## Crystals that contain indium: computed heat capacity at 300 K and elastic constant C44

For 11 crystals that contain indium, the heat capacity at 300 K and elastic constant C44 were computed with PET-OMAD-S in UPET 0.3.1. The table shows them.

| crystal | structure | isobaric heat capacity at 300 K (J/(K·mol of atoms)) | C44 (GPa) |
|---|---|---|---|
| YIn3 | Cu3Au type | 25.4 | 33.7 |
| ScInAg2 | Heusler | 25.0 | 62.0 |
| LiInSn | half-Heusler | 24.4 | 22.6 |
| InSb | wurtzite | 24.2 | 17.2 |
| Ga3InSb4 | P-43m | 24.0 | 33.2 |
| In2AsP | I-42d | 23.3 | 39.0 |
| In4AsP3 | I-42m | 23.0 | 40.8 |
| InNi3N | Pm-3m | 22.3 | 61.4 |
| ScIn2N3 | P-3m1 | 21.0 | 86.9 |
| ScAlInN3 | P3m1 | 19.6 | 103.3 |
| InB3P4 | P-4m2 | 17.7 | 80.7 |

On the whole, the elastic constant C44 is lower where the heat capacity at 300 K is higher. YIn3 and InSb go against this. The heat capacity at 300 K of YIn3 is higher (25.4 J/(K·mol of atoms) against 24.2 J/(K·mol of atoms)), but its elastic constant C44 is higher (33.7 GPa against 17.2 GPa). ScInAg2 is another exception. Its heat capacity at 300 K is higher than that of Ga3InSb4 (25.0 J/(K·mol of atoms) against 24.0 J/(K·mol of atoms)), yet its elastic constant C44 is higher (62.0 GPa against 33.2 GPa). Of the crystals in the table, ScAlInN3 has the highest elastic constant C44, 103.3 GPa, and InSb the lowest elastic constant C44, 17.2 GPa.